What follows is a table of 10 point defects in crystals that contain germanium together with their distance to the site's neighbours and change in volume per atom, each value calculated with rev-vdW-DF2 in CP2K 2026.2.

| crystal | crystal structure | defect | mean distance to neighbours (Å) | change in volume (%) |
|---|---|---|---|---|
| Si5Ge3Sn3C5 | Pm | 10% B | 1.9214 | 0.8 |
| GeSiC2 | Amm2 | Bi-doped, cell of 32 atoms | 2.0751 | -0.1 |
| Si2GeC | R3m | B-doped, cell of 28 atoms | 2.0875 | 1.1 |
| SiGe | R3m | B-doped, cell of 30 atoms | 2.1105 | -3.0 |
| GeSnPbC | R3m | 14.3% Ga | 2.6461 | -0.3 |
| WMoSi3Ge | P4mm | 16.7% Zn, +2% biaxial strain in the (001) plane | 2.7121 | 1.8 |
| Ca2Ge2Sn | P4/mbm | 12.5% Sb | 2.7258 | 2.6 |
| Si8GeSn3 | P31m | 4.17% Sb | 2.7450 | 1.8 |
| SiGe4 | R-3m | Bi-doped, cell of 30 atoms | 2.7542 | 3.3 |
| Sc4Ge3 | I-43d | 8.33% Sn | 2.9578 | 1.6 |

As a broad tendency, the crystals with a larger change in volume per atom are also the ones with a larger distance to the site's neighbours, though not in every case. The comparison between Si5Ge3Sn3C5 with 10% B and B-doped SiGe departs from this pattern, since Si5Ge3Sn3C5 with 10% B has the larger change in volume per atom, 0.8 % against -3.0 %, while its distance to the site's neighbours is smaller, 1.9214 Å against 2.1105 Å. Looking at the change in volume per atom column, Bi-doped SiGe4 stands at the top with 3.3 %, whereas B-doped SiGe, at -3.0 %, has the smallest change in volume per atom of the table.